Crystals that contain manganese, density of states near the Fermi level and maximum atomic spin moment

This entry lists 8 crystals that contain manganese together with their density of states near the Fermi level and maximum atomic spin moment, which I obtained from vdW-DF calculations in SIESTA. I used structures relaxed with PBEsol as input for these calculations.

| crystal | structure | DOS within 0.2 eV of the Fermi level (states/eV per atom) | max. spin moment of an atom (μB) |
|---|---|---|---|
| MnFeCo3Ni3 | Pmm2 | 1.19 | 2.55 |
| MnFeCo3Ni3 | P-4m2 | 1.12 | 2.85 |
| MnNi3 | Cu3Au type | 1.03 | 3.15 |
| MnFeNi3Pt3 | Pmm2 | 0.67 | 3.49 |
| MnFeNi3Pd3 | Pmm2 | 0.69 | 3.56 |
| MnFeSeS | R3m | 0.44 | 3.66 |
| MnInNiAu | F-43m | 0.57 | 3.69 |
| MnFePt6 | P4/mmm | 0.80 | 3.73 |

On the whole, the maximum atomic spin moment is smaller where the density of states near the Fermi level is higher. MnFePt6 does not fit this: its density of states near the Fermi level is higher than that of MnFeNi3Pt3 (0.80 states/eV per atom against 0.67 states/eV per atom), yet its maximum atomic spin moment is larger (3.73 μB against 3.49 μB). The largest maximum atomic spin moment here belongs to MnFePt6, at 3.73 μB. At the other end is MnFeCo3Ni3 (Pmm2), with 2.55 μB. Whether all of these crystals can be made is not something these calculations show. Some of them have only been proposed on paper.